Results for crystals with the rock-salt structure that contain antimony: density and lattice parameter a

For 6 crystals with the rock-salt structure that contain antimony, the density and lattice parameter a were calculated with r2SCAN+rVV10 using VASP, and the results are collected in the table below.

| crystal | density (g/cm³) | a (Å) |
|---|---|---|
| YSb | 5.9 | 6.192 |
| TmSb | 8.2 | 6.176 |
| ScSb | 5.5 | 5.871 |
| LaSb | 6.2 | 6.536 |
| InSb | 7.1 | 6.060 |
| SnSb | 7.0 | 6.112 |

The highest density here is that of TmSb, 8.2 g/cm³, and the lowest is found for ScSb, 5.5 g/cm³. The density and the lattice parameter a do not appear to be related in any clear way for these crystals.